**Volume per atom, density of states near the Fermi level and formation energy of crystals of two elements**

The table lists 9 crystals of two elements with their volume per atom, density of states near the Fermi level and formation energy. Every value comes from my PBEsol calculations in VASP.

| crystal | volume per atom (Å³) | DOS within 0.2 eV of the Fermi level (states/eV per atom) | formation energy (eV/atom) |
|---|---|---|---|
| MgTa3 (Pm-3n) | 17.9 | 1.328 | 0.355 |
| Si7Sn3 (R3m) | 24.0 | 0.071 | 0.127 |
| Ge9Sn (Imm2) | 23.9 | 0.032 | 0.019 |
| In4Te (P-42_1c) | 27.7 | 0.527 | 0.001 |
| FeNi3 (Cu3Au type) | 10.6 | 0.748 | -0.079 |
| InAu (R-3m) | 21.5 | 0.349 | -0.141 |
| TiNi2 (cubic Laves) | 12.1 | 1.345 | -0.379 |
| AlTc2 (I4/mmm) | 13.7 | 0.537 | -0.402 |
| V2N (I4_1/amd) | 10.4 | 0.879 | -1.016 |

- There is a loose tendency for crystals with a larger volume per atom to have a lower density of states near the Fermi level.
- MgTa3 and FeNi3 don't fit the trend. Although MgTa3 has the larger volume per atom (17.9 Å³ versus 10.6 Å³), its density of states near the Fermi level is higher: 1.328 states/eV per atom against 0.748 states/eV per atom.
- I see this again for In4Te against Ge9Sn. The values of 27.7 Å³ and 23.9 Å³ make In4Te the one with the larger volume per atom, whereas its density of states near the Fermi level, at 0.527 states/eV per atom, is higher than the value for Ge9Sn, 0.032 states/eV per atom.
- Of all the crystals here, TiNi2 has the highest density of states near the Fermi level, 1.345 states/eV per atom, and Ge9Sn the lowest density of states near the Fermi level, 0.032 states/eV per atom.